The values in the table below are the longitudinal speed of sound, shear modulus, transverse speed of sound and formation energy of 8 crystals of four elements, calculated with PBEsol using Quantum ESPRESSO 7.5.

```
crystal     structure  longitudinal speed of sound (km/s)  shear modulus (GPa)  transverse speed of sound (km/s)  formation energy (eV/atom)
InCdSbS           R3m                               3.678                18.00                              1.84                     -0.2878
RbK2AuO        P4/mmm                               2.931                11.92                              1.67                     -0.6653
YSc2InN4         Cmmm                               7.712               119.01                              4.50                     -1.4159
NaLiTa2O6          R3                               5.690                81.92                              3.38                     -2.7252
CsRbICl          P4mm                               2.215                 4.76                              1.18                     -1.8148
K2IBrO6           R3m                               3.382                15.17                              2.02                     -0.8776
BaSrCd4As4       C2/m                               3.813                28.60                              2.14                     -0.6208
Ga3SbAsP         Imm2                               4.842                40.16                              2.80                     -0.2344
```

I looked for a link between the formation energy and the transverse speed of sound, but within this table there is none that stands out.